# Calculated elastic constant C12, volume per atom and band gap for crystals of three elements

The table below gives elastic constant C12, volume per atom and band gap for 17 crystals of three elements, all calculated with revPBE using SIESTA.

```
crystal         structure  C12 (GPa)  volume per atom (Å³)  band gap (eV)
K4HgAs2              R-3m       12.4                39.344           0.85
Pb2SeS               P3m1       24.2                30.380           0.49
ReWO6              P4/mmm       46.0                13.850           0.00
Al2PN               P-4m2       52.3                15.341           0.00
CrWO6              P4/mmm       54.0                13.193           0.00
ScGaO3   cubic perovskite       54.6                13.780           0.00
ScInN2             P4/mmm       56.1                12.638           0.30
ScInN2              P-4m2       59.6                15.739           1.25
ScInO3   cubic perovskite       67.6                13.665           0.00
BaZrO3   cubic perovskite       71.8                15.368           3.08
BaTaO3   cubic perovskite       91.1                14.210           0.00
ZnSiN2               P3m1      108.6                10.969           0.61
Al2NiCu            P4/mmm      116.1                12.794           0.00
ScGaO3                R32      137.5                11.305           3.50
SnSiO3   cubic perovskite      166.1                10.446           0.53
TiWC2              P4/mmm      218.8                10.388           0.00
RuMoN2              P-3m1      264.4                10.142           0.00
```

- The highest elastic constant C12 in the table belongs to RuMoN2 (264.4 GPa), the lowest to K4HgAs2 (12.4 GPa).
- I see a general tendency for a higher elastic constant C12 to go with a smaller volume per atom.
- BaZrO3 does not fit the trend. Compared with CrWO6, its elastic constant C12 is higher (71.8 GPa against 54.0 GPa), while its volume per atom is larger (15.368 Å³ against 13.193 Å³).

I expect the revPBE band gaps to be on the small side, since revPBE usually gives smaller gaps than measurement.